Computed density, net spin moment per atom and band gap for a set of crystals that contain magnesium

Calculations with PBEsol+U in VASP supply the density, net spin moment per atom and band gap of the 6 crystals that contain magnesium gathered in the following table.

```
crystal     structure  density (g/cm³)  net moment per atom (μB)  band gap (eV)
Mg2NiO3          Immm             4.74                      0.00          3.973
MgCoF4           Cmmm             3.94                      0.50          3.017
MgMnTeSe         Pmm2             4.06                      1.25          1.198
SrEuMg4Sb4       P2/m             4.65                      0.70          0.573
MgCr2Se4       spinel             4.78                      0.86          0.563
MgCr4CdSe8      F-43m             5.20                      0.86          0.375
```

The density ranges from 3.94 g/cm³ for MgCoF4 to 5.20 g/cm³ for MgCr4CdSe8. Where the band gap is larger, the density is usually lower. For Mg2NiO3, the band gap of 3.973 eV exceeds the 1.198 eV of MgMnTeSe, yet its density is higher, 4.74 g/cm³ against 4.06 g/cm³, contrary to the trend.